### Table of mean nearest-neighbour distance, maximum zone-centre phonon frequency without LO shift, density and shear modulus for crystals of space group P-6m2

The table below lists mean nearest-neighbour distance, maximum zone-centre phonon frequency without LO shift, density and shear modulus for 11 crystals of space group P-6m2, all calculated with PET-OMat-S in UPET.

```
crystal	mean nearest-neighbour distance (Å)	max. phonon at Γ, no LO shift (cm⁻¹)	density (g/cm³)	shear modulus (GPa)
Ta4AlGeC2	2.34	648.9	12.194	107.9
V2CN	1.98	693.9	5.096	87.0
LaY2	3.60	137.2	5.096	16.3
V5MoN6	2.08	663.1	6.771	236.6
NiRu11	2.63	259.7	11.931	161.6
VCo2MoAs4	2.42	296.0	7.858	56.5
Zr3Hf2In	3.14	181.2	8.928	43.2
BaSc2Zr	3.22	189.7	4.509	11.4
Ru6WMo	2.69	214.8	12.873	110.1
TaCo6W	2.50	289.1	12.690	124.1
Cs6AsP	3.69	113.6	3.758	3.5
```

Between Cs6AsP, at 3.5 GPa, and V5MoN6, at 236.6 GPa, lie all other shear moduli of the table. The shear modulus and the mean nearest-neighbour distance mostly move in opposite directions in this table. NiRu11 runs against this tendency: its shear modulus of 161.6 GPa is higher than that of V2CN (87.0 GPa), yet its mean nearest-neighbour distance, 2.63 Å, is larger than the 1.98 Å of V2CN. Averaged over the 3 crystals that contain molybdenum, the shear modulus is 134.4 GPa, against 69.4 GPa for the rest.